**Minimum optical phonon frequency, maximum zone-centre phonon frequency without LO shift and density for a set of crystals that contain ruthenium**

Here we compare 7 crystals that contain ruthenium. For each one the table gives the minimum optical phonon frequency, maximum zone-centre phonon frequency without LO shift and density. The values come from LDA calculations in the unnamed plane-wave code.

| crystal | structure | min. optical phonon at Γ (cm⁻¹) | max. phonon at Γ, no LO shift (cm⁻¹) | density (g/cm³) |
|---|---|---|---|---|
| Ru2W | P-3m1 | −101.22 | 216.8 | 15.1 |
| Ru2AsSe | Pmm2 | 53.95 | 287.9 | 9.3 |
| NiRuSi | half-Heusler | 226.96 | 296.1 | 7.9 |
| Ru2AsO | Pmm2 | −135.12 | 306.9 | 9.7 |
| Al2CuRu | Cmmm | 63.34 | 413.9 | 5.9 |
| CeRu4P12 | Im-3 | 86.89 | 437.6 | 6.0 |
| Al2Ru | Fddd | 134.89 | 474.9 | 6.4 |

At the top of the maximum zone-centre phonon frequency without LO shift scale stands Al2Ru, with 474.9 cm⁻¹. At the bottom stands Ru2W, with 216.8 cm⁻¹. The maximum zone-centre phonon frequency without LO shift and the density tend to move in opposite directions. A higher maximum zone-centre phonon frequency without LO shift usually goes with a lower density. Al2CuRu has a maximum zone-centre phonon frequency without LO shift of 413.9 cm⁻¹ and a density of 5.9 g/cm³. Al2Ru has a higher maximum zone-centre phonon frequency without LO shift, 474.9 cm⁻¹. Its density, 6.4 g/cm³, is nonetheless higher. This pair goes against the trend. In this table, a negative frequency marks an imaginary phonon mode. Such a mode means the structure is not stable in this form.